Calculated volume per atom and formation energy of 11 crystals that contain holmium are given below. Method: PBE. Program: VASP.

```
crystal       structure  volume per atom (Å³)  formation energy (eV/atom)
HoCrP2           P4/nmm                 16.69                       -0.91
Ho2CoSi2           C2/m                 18.54                       -0.77
Ho2Ti2Mn4Si7     I4/mmm                 14.81                       -0.56
HoFe3Si7           R-3c                 13.53                       -0.42
Tb5Ho3Tl2Ni2      F-43m                 26.16                       -0.31
HoMn2SbC           Cmcm                 16.20                       -0.26
Ho10MnIn3      P6_3/mmc                 27.75                       -0.22
HoIn6Ni6         P6/mmm                 16.79                       -0.21
HoCo4C           P6/mmm                 11.96                       -0.17
HoV6Si2Pb4       P6/mmm                 18.04                       -0.10
Ho7Mg3Fe2            Cm                 25.14                       -0.04
```

Formation energy: maximum -0.04 eV/atom (Ho7Mg3Fe2), minimum -0.91 eV/atom (HoCrP2). Formation energy and volume per atom show no clear relation in this table.